Computed minimum direct gap, volume per atom, density and formation energy of some crystals that contain sulfur

Using VASP 6.6.1, the minimum direct gap, volume per atom, density and formation energy of 11 crystals that contain sulfur were calculated with rev-vdW-DF2. The results are set out in the table below.

```json
[
  {"crystal": "Bi2Te2S (R-3m)", "minimum direct gap (eV)": 0.174, "volume per atom (Å³)": 31.7, "density (g/cm³)": 7.40, "formation energy (eV/atom)": -0.328},
  {"crystal": "CdSe4S (Pmn2_1)", "minimum direct gap (eV)": 0.506, "volume per atom (Å³)": 31.7, "density (g/cm³)": 4.02, "formation energy (eV/atom)": 0.030},
  {"crystal": "Sc2Ge2Se2S3 (P3m1)", "minimum direct gap (eV)": 0.887, "volume per atom (Å³)": 21.7, "density (g/cm³)": 4.16, "formation energy (eV/atom)": -1.157},
  {"crystal": "Ge2Sn3Se5S5 (P3m1)", "minimum direct gap (eV)": 0.318, "volume per atom (Å³)": 23.2, "density (g/cm³)": 5.05, "formation energy (eV/atom)": -0.303},
  {"crystal": "Zn2GeS3 (P3m1)", "minimum direct gap (eV)": 1.341, "volume per atom (Å³)": 22.2, "density (g/cm³)": 3.73, "formation energy (eV/atom)": -0.597},
  {"crystal": "Mg2SO4 (P2/c)", "minimum direct gap (eV)": 1.426, "volume per atom (Å³)": 15.4, "density (g/cm³)": 2.23, "formation energy (eV/atom)": -1.671},
  {"crystal": "Zn3SnS4 (Pm)", "minimum direct gap (eV)": 2.141, "volume per atom (Å³)": 24.1, "density (g/cm³)": 3.81, "formation energy (eV/atom)": -0.648},
  {"crystal": "ZrHfS4 (P3m1)", "minimum direct gap (eV)": 1.527, "volume per atom (Å³)": 22.5, "density (g/cm³)": 4.90, "formation energy (eV/atom)": -1.715},
  {"crystal": "Ge2BiSbS5 (P3m1)", "minimum direct gap (eV)": 0.513, "volume per atom (Å³)": 22.9, "density (g/cm³)": 5.14, "formation energy (eV/atom)": -0.381},
  {"crystal": "WMoTeS3 (Pm)", "minimum direct gap (eV)": 1.465, "volume per atom (Å³)": 20.0, "density (g/cm³)": 6.97, "formation energy (eV/atom)": -0.764},
  {"crystal": "WMo3Se2S6 (Imm2)", "minimum direct gap (eV)": 1.135, "volume per atom (Å³)": 18.6, "density (g/cm³)": 6.13, "formation energy (eV/atom)": -0.920}
]
```

On the whole, the formation energy is higher where the volume per atom is larger, though the tendency is not without exceptions. The tendency has exceptions. One is ZrHfS4, which has a larger volume per atom than WMoTeS3 (22.5 Å³ against 20.0 Å³) but a formation energy of −1.715 eV/atom, lower than the −0.764 eV/atom of WMoTeS3. Although Zn2GeS3 and ZrHfS4 are almost alike in volume per atom (22.2 Å³ against 22.5 Å³), they are clearly apart in formation energy, with −0.597 eV/atom and −1.715 eV/atom. Looking down the column for formation energy, we find the highest value for CdSe4S (0.030 eV/atom) and the lowest for ZrHfS4 (−1.715 eV/atom).